Calculated minimum direct gap, effective hole mass and effective electron mass for crystals that contain iodine

We start from a table of 7 crystals that contain iodine. The columns give the minimum direct gap, effective hole mass and effective electron mass, which were obtained from r2SCAN calculations run in GPAW 26.7.0. Keep in mind that the geometries come from an earlier relaxation with PBEsol.

```
crystal           minimum direct gap (eV)  hole mass (mₑ)  electron mass (mₑ)
Rb2TeI3Cl3 (R3m)                      2.3             1.5                0.46
Cs2TeI3Cl3 (R3m)                      2.4             1.5                0.48
RbAgI2 (P-3m1)                        3.0             0.9                0.26
CaI2 (Pnnm)                           3.9             0.7                0.64
Li2HgI4 (P-42m)                       2.0             0.7                0.27
TlGeI2Br (Cm)                         1.0             0.2                0.23
CsGeI2Br (Cm)                         0.8             0.1                0.20
```

As a rule, effective electron mass and minimum direct gap move together in this table. A larger effective electron mass tends to come with a larger minimum direct gap, though not in every case. A departure from this is found for Rb2TeI3Cl3 and RbAgI2. Although the effective electron mass of Rb2TeI3Cl3 is larger (0.46 mₑ versus 0.26 mₑ), its minimum direct gap is smaller (2.3 eV versus 3.0 eV). Reading down the effective electron mass column, CaI2 has the largest value at 0.64 mₑ, and CsGeI2Br has the smallest at 0.20 mₑ.

Calculations like these do not show whether all of these crystals can be made, and some of them exist only on paper.